The chgnet package calculations with CHGNet 0.3.0 supplied the density and Debye temperature of the 8 crystals of space group R-3m tabulated below.

```
crystal     density (g/cm³)  elastic Debye temperature (K)
Pt                    20.61                            148
GaP                    3.98                            248
CdNiO2                 7.34                            255
TiCuO2                 5.14                            332
NiCu5O8                5.85                            341
Mn3Co2O5               5.62                            360
Li4Co3RuO8             5.22                            455
TiTaO4                 8.09                            489
```

In this set the density is highest for Pt (20.61 g/cm³) and lowest for GaP (3.98 g/cm³). Sorting the table by Debye temperature does not bring the densities into any clear order.